**Crystals that contain tantalum: Poisson's ratio, minimum optical phonon frequency and elastic constant C33**

The Poisson's ratio, minimum optical phonon frequency and elastic constant C33 of 8 crystals that contain tantalum were calculated with SevenNet-0+D3(BJ) in SevenNet and are tabulated below.

| crystal | structure | Poisson's ratio | min. optical phonon at Γ (cm⁻¹) | C33 (GPa) |
|---|---|---|---|---|
| BaTaNO2 | P4mm | 0.2465 | 116.29 | 169.2 |
| LiTa2AuO6 | R3 | 0.3916 | 37.56 | 205.2 |
| NaLiTa2O6 | R3 | 0.2482 | 118.90 | 218.6 |
| Ba2TaAlO6 | P4/mmm | 0.2319 | 99.45 | 222.9 |
| SrTaNO2 | P4mm | 0.2607 | 88.28 | 228.5 |
| LiTaO2 | P6_3/mmc | 0.3638 | 41.20 | 255.0 |
| NaTaO2 | P6_3/mmc | 0.2998 | 62.25 | 263.9 |
| Sr2TaInO6 | P4/mmm | 0.2947 | −93.94 | 267.0 |

Minimum optical phonon frequency and Poisson's ratio tend to move in opposite directions, a higher minimum optical phonon frequency mostly going with a lower Poisson's ratio. Although the minimum optical phonon frequency of NaLiTa2O6 is higher than that of Ba2TaAlO6 (118.90 cm⁻¹ against 99.45 cm⁻¹), its Poisson's ratio is higher (0.2482 against 0.2319).

The highest Poisson's ratio, 0.3916, belongs to LiTa2AuO6, the lowest, 0.2319, to Ba2TaAlO6. Crystals that contain lithium, 3 in number, average a Poisson's ratio of 0.3345, the others 0.2667. The table reports imaginary phonon frequencies with a negative sign. A structure with such a frequency is not stable in the form considered. The calculations do not establish whether all of these crystals can be made, and some of them exist only on paper.